Table of ionisation energy, electron affinity and mean nearest-neighbour distance for films with (11-20) faces

Below are PBE values of ionisation energy, electron affinity and mean nearest-neighbour distance for 14 films with (11-20) faces, all calculated with GPAW 26.7.0.

| crystal | crystal structure | film | ionisation energy (eV) | electron affinity (eV) | mean nearest-neighbour distance (Å) |
|---|---|---|---|---|---|
| Li2ICl(11-20) | R-3m | 4.0 Å | 6.46 | 2.1 | 2.41 |
| BaAg2S2(11-20) | P-3m1 | 6.6 Å | 4.01 | 2.9 | 2.66 |
| HfSiC2(11-20) | R3m | 8.3 Å | 3.76 | 3.0 | 1.94 |
| TiSiC2(11-20) | P6_3mc | 6.4 Å | 4.16 | 3.4 | 1.88 |
| In2AsP(11-20) | R3m | 4.3 Å | 5.26 | 3.6 | 2.55 |
| MgZnSe2(11-20) | P3m1 | 8.3 Å | 5.98 | 3.7 | 2.46 |
| Al2TeC(11-20) | – | 7 Å, Te at the surface | 4.69 | 3.9 | 2.10 |
| Al3InP4(11-20) | P3m1 | 9.9 Å | 5.54 | 3.9 | 2.38 |
| CdS(11-20) | wurtzite | 6.3 Å | 6.09 | 4.1 | 2.50 |
| Ti3Pt3SiGe2(11-20) | P3m1 | 8.4 Å | 4.23 | 4.2 | 2.51 |
| AlIn2Sb2As(11-20) | P3m1 | 6.7 Å | 4.81 | 4.5 | 2.68 |
| AlGa2SbAs2(11-20) | P3m1 | 6.3 Å | 5.00 | 4.7 | 2.52 |
| BeGeAsP(11-20) | R3m | 9.5 Å | 5.04 | 4.9 | 2.24 |
| Al3AsP2(11-20) | P3m1 | 5.9 Å | 5.48 | 5.1 | 2.38 |

The highest ionisation energy in the table belongs to Li2ICl(11-20) (6.46 eV), the lowest ionisation energy to HfSiC2(11-20) (3.76 eV). Within these crystals, the electron affinity gives little guide to the ionisation energy.